Computed density of states near the Fermi level, degree of spin polarisation near the Fermi level and net spin moment per atom of crystals of space group P4mm

For 12 crystals of space group P4mm, the density of states near the Fermi level, degree of spin polarisation near the Fermi level and net spin moment per atom were computed with PBEsol in VASP. The table shows them. Unlike the other columns, the mean atomic mass follows directly from the formula.

\begin{tabular}{lrrrr}
\hline
crystal & mean atomic mass (u) & DOS within 0.2 eV of the Fermi level (states/eV per atom) & degree of spin polarisation (\%) & net moment per atom (μB) \\
\hline
Al3CoNiCu & 43.69 & 0.3 & 16 & 0.06 \\
ScFeBC & 30.91 & 0.6 & 50 & 0.37 \\
Mn3In2Ru3C2 & 72.17 & 0.6 & 24 & 0.71 \\
Ti2V2Mn2FeCo & 52.78 & 0.6 & 28 & 0.08 \\
Na2Mn2CS & 33.32 & 0.6 & 27 & 0.34 \\
CoIr3Si2Ge2 & 104.63 & 0.8 & 24 & 0.10 \\
CrInFeCu & 71.55 & 0.9 & 30 & 1.26 \\
Co3Au3Sb2 & 126.40 & 1.0 & 48 & 0.45 \\
Mn3Co3Ni2N2 & 48.70 & 1.2 & 31 & 1.13 \\
Co3Ni3Cu2 & 60.00 & 1.2 & 70 & 0.81 \\
Co2Ni2Pt3Ru & 115.20 & 1.2 & 34 & 0.47 \\
Co2Ni3Pt3 & 109.90 & 1.4 & 67 & 0.85 \\
\hline
\end{tabular}

CrInFeCu has the largest net spin moment per atom in the table (1.26 μB). The smallest net spin moment per atom belongs to Al3CoNiCu (0.06 μB). Crystals with a higher density of states near the Fermi level mostly have a larger net spin moment per atom as well, though not without exceptions. Compare Co3Ni3Cu2 with CrInFeCu: density of states near the Fermi level 1.2 states/eV per atom against 0.9 states/eV per atom, net spin moment per atom 0.81 μB against 1.26 μB. The density of states near the Fermi level of Co3Ni3Cu2 is higher, and still its net spin moment per atom is smaller.

These results say nothing about whether every crystal here can be made, and some exist only on paper.